Effective electron masses in a set of crystals that contain zinc

For 10 crystals that contain zinc, the effective electron masses were calculated with PBE using FLEUR, and the results are collected in the table below. Structural relaxation was carried out separately, with PBEsol, before the present calculations were run. The mean atomic mass is not a calculated result but follows directly from the chemical formula.

```
crystal                   mean atomic mass (u)  electron mass (mₑ)
Zn4S3O (Cm)                              46.71               0.174
LiZnP (half-Heusler)                     34.43               0.320
ZnCdSn2O6 (R3)                           51.12               0.186
MgZn2CdSe2S2 (Cm)                        61.19               0.150
KZnF3 (cubic perovskite)                 32.29               0.447
MgZnO2 (R3m)                             30.42               0.250
MgZnCdO3 (P3m1)                          41.68               0.207
ZnSe (wurtzite)                          72.18               0.104
ZnHgS2 (P3m1)                            82.52               0.078
MgZnSiSnO6 (R3)                          33.25               0.307
```

The largest effective electron mass in the table belongs to KZnF3 (0.447 mₑ). The smallest effective electron mass belongs to ZnHgS2 (0.078 mₑ). Taken as a whole, the table suggests that a smaller effective electron mass usually accompanies a higher mean atomic mass.

An exception is LiZnP compared with MgZnO2: although the mean atomic mass of LiZnP is higher (34.43 u against 30.42 u), its effective electron mass is larger (0.320 mₑ against 0.250 mₑ). If the table is divided according to whether the crystals contain sulfur, the 3 that do have a mean effective electron mass of 0.134 mₑ and the rest 0.260 mₑ.